Using the unnamed code, the defect formation energy and gap between filled and empty levels of 11 point defects in crystals that contain tellurium were calculated with r2SCAN+D3(BJ)-ATM. The results are tabulated below.

```
crystal      crystal structure                                                       defect  defect formation energy (eV)  gap between filled and empty levels (eV)
Ga2Ag2Te3S                  C2                                 Ga vacancy, cell of 31 atoms                         2.943                                     0.000
YBiTeO2                   I4mm                                 Bi vacancy, cell of 24 atoms                         3.265                                     0.000
MgTe                 rock salt                                 Mg vacancy, cell of 53 atoms                         1.255                                     0.000
CdHg2Te2Se                P3m1                                 Cd vacancy, cell of 23 atoms                         2.616                                     0.000
Zn3TeO6                     R3                                 Te vacancy, cell of 39 atoms                        12.259                                     0.000
Cd2Hg2Te3Se                R3m  Te-on-Hg antisite (next to 3 Se and 1 Te), cell of 32 atoms                         1.678                                     0.187
W2Mo2TeS7                 P3m1                   Mo vacancy (site 1 of 2), cell of 35 atoms                         6.433                                     0.434
Zn2Cd3Te3S2                R3m            S-on-Te antisite (next to 4 Cd), cell of 30 atoms                        −0.915                                     0.608
Mo4TeSe4S3                  Cm             Se-on-S antisite (site 3 of 3), cell of 24 atoms                         0.495                                     0.861
Mg2Zn4Te5Se               P3m1                   Te vacancy (site 4 of 5), cell of 35 atoms                         3.590                                     1.408
Zn5CdTeSe5                  Cm                            Se interstitial, cell of 37 atoms                         1.904                                     1.460
```

Among the listed crystals, 4 contain zinc. Their mean gap between filled and empty levels is 0.869 eV, compared with 0.212 eV for the rest. No consistent tendency links the defect formation energy to the gap between filled and empty levels among the listed crystals.

The defects are neutral, and their energies are given for atoms exchanged with the pure elements.